A table of distance to the site's neighbours and change in volume per atom for zinc-doped crystals that contain phosphorus

The table lists the distance to the site's neighbours and change in volume per atom of 9 zinc-doped crystals that contain phosphorus. All values were calculated with CHGNet 0.3.0 in the chgnet package.

```
crystal	crystal structure	defect	mean distance to neighbours (Å)	change in volume (%)
GaP	wurtzite	Zn-doped, cell of 36 atoms	2.380	0.04
AlGaInP3	C222_1	Zn-doped, cell of 24 atoms	2.392	0.28
SrCuP	P6_3/mmc	Zn-doped, cell of 24 atoms	2.405	0.82
AlGaIn2P4	R3m	Zn-doped, cell of 32 atoms	2.411	0.23
AlGa2In2P5	R3m	Zn-doped, cell of 30 atoms	2.413	0.18
AlGa3SbP3	P3m1	Zn-doped, cell of 32 atoms	2.456	-0.13
GaInAsP	R3m	Zn-doped, cell of 28 atoms	2.456	-0.04
AlIn6Sb4P3	R3m	Zn-doped, cell of 42 atoms	2.519	-1.40
AlGa2InSb3P	Pm	Zn-doped, cell of 32 atoms	2.566	-0.15
```

The change in volume per atom is largest for Zn-doped SrCuP, at 0.82 %, and smallest for Zn-doped AlIn6Sb4P3, at -1.40 %. The change in volume per atom largely runs against the distance to the site's neighbours. Crystals with a larger distance to the site's neighbours mostly show a smaller change in volume per atom. An exception is Zn-doped SrCuP. Its distance to the site's neighbours of 2.405 Å is larger than the 2.380 Å of Zn-doped GaP. Its change in volume per atom of 0.82 % is larger than the 0.04 % of Zn-doped GaP. The mean change in volume per atom is -0.56 % among the 3 crystals that contain antimony and 0.25 % among the remaining ones.